I calculated the elastic constant C12, Young's modulus and Poisson's ratio of 11 crystals of space group Fm-3m that contain oxygen with PBE, using VASP, and collected the results in the table below. The column with the mean atomic mass comes from the formulas, not from the calculations. Whether each of these crystals can be made is not something these calculations can tell. A few exist only on paper.

```
crystal    C12 (GPa)  mean atomic mass (u)  Young's modulus (GPa)  Poisson's ratio
Ba6SnPbO2       19.7                 118.2                   61.8            0.210
Ba2LaSbO6       62.8                  63.1                  138.4            0.305
Ba2BiSbO6       63.3                  70.1                  151.5            0.288
Ba2MgTeO6       79.8                  52.3                  174.9            0.241
KLaZr2O6        77.6                  45.6                  217.4            0.271
K2NbBiO6        46.8                  47.6                  223.9            0.216
BaTi2PbO6      111.1                  53.6                  246.8            0.254
CaV2O6          92.8                  26.4                  266.7            0.259
Na2TaNbO6       71.9                  41.6                  269.9            0.260
CaTa2O6         74.8                  55.3                  273.2            0.275
Rb2TaNbO6       80.6                  54.1                  293.9            0.224
```

The mean atomic mass and the Poisson's ratio do not follow each other in any clear way here. The Poisson's ratio ranges from 0.210 for Ba6SnPbO2 up to 0.305 for Ba2LaSbO6. The 3 crystals that contain niobium have a mean Poisson's ratio of 0.233, the others one of 0.263.